The table lists 6 crystals that contain caesium. For each one it gives the maximum atomic spin moment and band gap. All values were calculated with PW91 in SIESTA. We did not relax the structures with the same method. The relaxation was done before, with PBE.

| crystal | max. spin moment of an atom (μB) | band gap (eV) |
|---|---|---|
| CsCrAsPTe7 (P1) | 3.0 | 0.267 |
| Cs4PtIrF12 (P-3m1) | 0.7 | 0.000 |
| Cs4PtRhF12 (P-3m1) | 0.7 | 0.000 |
| Cs4PtRuF12 (P-3m1) | 1.5 | 0.000 |
| CsCrAs2Te7 (C2) | 3.1 | 0.264 |
| CsCrP2Te7 (C2) | 3.0 | 0.290 |

As a rule, a larger maximum atomic spin moment comes with a larger band gap. There may be exceptions. Not all crystals follow it. CsCrAs2Te7 has a larger maximum atomic spin moment than CsCrP2Te7, 3.1 μB versus 3.0 μB. Its band gap, however, is smaller: 0.264 eV versus 0.290 eV.